Calculated lattice parameter c and basal-plane product of resistivity and mean free path for crystals of space group R32

The table lists the lattice parameter c and basal-plane product of resistivity and mean free path of 10 crystals of space group R32, calculated with PBEsol in VASP.

```
crystal    c (Å)  basal-plane product of resistivity and mean free path (×10⁻¹⁶ Ω m²)
InAu5    14.4857                                                                 10.5
InAg5    14.3286                                                                 11.5
BeCd5    13.6766                                                                 11.6
Zn5Be    13.4410                                                                 14.2
TaAl5    13.2685                                                                 23.8
Al5W     13.1203                                                                 18.8
Al5Mo    13.0918                                                                 21.0
PtRu5    12.8595                                                                  9.1
IrRu5    12.7905                                                                  5.9
Be5Cd    11.4832                                                                 20.4
```

Sorting by lattice parameter c does not bring the basal-plane product of resistivity and mean free path into any clear order. The largest basal-plane product of resistivity and mean free path belongs to TaAl5 and the smallest basal-plane product of resistivity and mean free path to IrRu5.